Band gaps for a set of crystals that contain scandium

For 6 crystals that contain scandium, the table gives band gaps. The values come from LAK calculations run in VASP. Geometries come from a prior relaxation with PBEsol. The mean atomic mass follows directly from each formula and is not a result of the calculations.

| crystal | structure | mean atomic mass (u) | band gap (eV) |
|---|---|---|---|
| ScInN2 | R3m | 47 | 2.0 |
| Sc2InN3 | Immm | 41 | 1.8 |
| MgSc | CsCl type | 35 | 0.0 |
| YSc2AlN4 | P1 | 33 | 1.2 |
| CaMg4Sc | P-6m2 | 30 | 0.0 |
| Sc2CuSiN4 | P-6m2 | 30 | 0.0 |

As a rule, the entries with a larger band gap are also those with a higher mean atomic mass. The trend does not hold for YSc2AlN4 and MgSc. Although the band gap of YSc2AlN4 is larger (1.2 eV versus 0.0 eV), its mean atomic mass is lower (33 u versus 35 u).